# Lattice parameter a and density: values for crystals of space group P-6m2 that contain copper

Calculations with LDA in Quantum ESPRESSO 7.5 supplied the lattice parameter a and density shown below for 7 crystals of space group P-6m2 that contain copper. LDA usually gives volumes slightly smaller than measured, and so densities slightly too high.

```
crystal    a (Å)  density (g/cm³)
CuRu3      2.655            11.93
Cu3Sn      2.926             8.87
Cu2IBr3    4.137             5.42
Mg2Cu2AsP  3.932             5.01
Al6CuRu    4.237             4.59
Al6CoCu    4.177             4.20
Al6NiCu    4.194             4.09
```

The density and the lattice parameter a broadly move in opposite directions: where the former is higher, the latter is usually smaller. One exception is Cu2IBr3: its density of 5.42 g/cm³ is higher than the 5.01 g/cm³ of Mg2Cu2AsP, but its lattice parameter a, 4.137 Å, is larger than that of Mg2Cu2AsP, 3.932 Å. Crystals that contain aluminium, 3 in number, show a mean lattice parameter a of 4.203 Å, compared with 3.412 Å for the rest. Of the crystals listed, Al6CuRu has the largest lattice parameter a, at 4.237 Å, and CuRu3 the smallest, at 2.655 Å.